Below are volume per atom, maximum zone-centre phonon frequency without LO shift, formation energy and density for 6 crystals of space group I4/m that contain oxygen. They come from calculations with PBEsol, carried out in GPAW.

| crystal | volume per atom (Å³) | max. phonon at Γ, no LO shift (cm⁻¹) | formation energy (eV/atom) | density (g/cm³) |
|---|---|---|---|---|
| Sr2SnPbO6 | 13.91 | 687 | -2.047 | 7.13 |
| Ba2ZrPbO6 | 15.00 | 723 | -2.595 | 7.41 |
| Sr2TiSnO6 | 12.50 | 788 | -2.776 | 5.82 |
| Sr2ZrSnO6 | 13.43 | 778 | -2.873 | 5.95 |
| Sr2ZrTiO6 | 12.73 | 807 | -3.302 | 5.35 |
| Sr2HfTiO6 | 12.70 | 823 | -3.313 | 6.51 |

There is a tendency for the maximum zone-centre phonon frequency without LO shift to go down as the volume per atom goes up, with some exceptions. Ba2ZrPbO6 and Sr2SnPbO6 go against this tendency. Ba2ZrPbO6 has the larger volume per atom (15.00 Å³ against 13.91 Å³), yet its maximum zone-centre phonon frequency without LO shift is higher (723 cm⁻¹ against 687 cm⁻¹). The mean volume per atom is 12.64 Å³ for the 3 crystals that contain titanium and 14.11 Å³ for the rest. Ba2ZrPbO6 has the largest volume per atom here, at 15.00 Å³, and Sr2TiSnO6 the smallest, at 12.50 Å³.